### Calculated volume per atom and lattice parameter c for crystals of space group R-3m that contain tellurium

The volume per atom and lattice parameter c of 8 crystals of space group R-3m that contain tellurium, calculated at the rVV10 level with Quantum ESPRESSO, are listed in the table. The values of the mean atomic mass are derived from the composition alone and are not results of the calculations.

```
crystal      volume per atom (Å³)  mean atomic mass (u)   c (Å)
PbAs2Te2O2                 21.819                 92.03  36.665
PbAs2Te2S2                 26.716                 96.62  39.417
PbAs2Te2Se2                28.138                110.03  39.954
SnSb2Te4                   33.715                124.66  41.758
Bi2TeSe2                   31.844                140.70  29.428
GeBi2Te4                   33.827                143.00  41.719
PbBi2Te4                   35.961                162.22  42.408
Bi4Te3                     36.310                174.10  42.627
```

Crystals with a larger lattice parameter c tend to show a larger volume per atom as well. One counterexample is found in PbAs2Te2S2, whose lattice parameter c is larger than that of Bi2TeSe2 (39.417 Å against 29.428 Å) while its volume per atom is smaller (26.716 Å³ against 31.844 Å³).